Surface energy and mean nearest-neighbour distance across a set of films with (11-20) faces that contain nitrogen

Below are the surface energy and mean nearest-neighbour distance of 10 films with (11-20) faces that contain nitrogen. All values come from calculations with PET-OMAD-S in UPET 0.3.1.

```
crystal           crystal structure   film  surface energy (J/m²)  mean nearest-neighbour distance (Å)
Zr4C3N(11-20)                  R-3m  8.3 Å                  3.347                                2.206
ScInN2(11-20)                  R-3m  9.8 Å                  2.121                                2.152
WMoN2(11-20)                  P-6m2  7.1 Å                  2.074                                2.098
TiNbCN(11-20)                  P3m1  5.9 Å                  2.466                                2.038
Al3GaP2N2(11-20)               P3m1  5.2 Å                  0.839                                2.031
TaMoN2(11-20)                  P3m1  4.6 Å                  1.380                                1.983
ScGa2InN4(11-20)               P3m1  6.7 Å                  1.395                                1.946
Ga2CuSiN4(11-20)              P-6m2  4.8 Å                  1.939                                1.833
GaBSbN(11-20)                  P3m1  6.9 Å                  0.258                                1.778
AlBN2(11-20)                    R3m  8.6 Å                  1.262                                1.595
```

In general, a higher surface energy goes with a larger mean nearest-neighbour distance in this table. Compare Ga2CuSiN4(11-20) and Al3GaP2N2(11-20). Although the surface energy of Ga2CuSiN4(11-20) is higher (1.939 J/m² against 0.839 J/m²), its mean nearest-neighbour distance (1.833 Å) is smaller than the 2.031 Å of Al3GaP2N2(11-20). On average, the surface energy is 1.108 J/m² for the 4 crystals that contain gallium and 2.108 J/m² for the rest.